Using r2SCAN in GPAW, we computed the minimum direct gaps of 14 crystals that contain scandium. The table summarizes these results. The mean atomic mass follows from the composition. It is not an output of the calculations.

| crystal | mean atomic mass (u) | minimum direct gap (eV) |
|---|---|---|
| ScBiO3 (R3m) | 60.39 | 3.900 |
| Y3Sc2In3N8 (Cm) | 50.82 | 1.643 |
| Sc2BeP2Te (P-6m2) | 48.08 | 1.617 |
| ScInN2 (C2/m) | 46.95 | 1.790 |
| ScInN2 (Pmmn) | 46.95 | 2.402 |
| ScInN2 (Cm) | 46.95 | 1.333 |
| LaYSc2O6 (R32) | 41.37 | 4.561 |
| ScGaN2 (R-3m) | 35.67 | 3.322 |
| Sc5InN6 (Cm) | 35.30 | 2.292 |
| Sc2Zr2O7 (Fd-3m) | 34.94 | 2.384 |
| YSc5N6 (P-3m1) | 33.14 | 1.214 |
| ScCuF4 (R-3m) | 30.75 | 1.134 |
| YSc2AlO6 (P-6m2) | 30.18 | 3.985 |
| MgSc2C2 (P-6m2) | 27.65 | 0.380 |

The minimum direct gap and the mean atomic mass show no clear relation in this table. Among these crystals, the minimum direct gap is largest for LaYSc2O6 (4.561 eV). It is smallest for MgSc2C2 (0.380 eV). For the 4 crystals that contain oxygen, the minimum direct gap averages 3.708 eV. For the others, it averages 1.713 eV.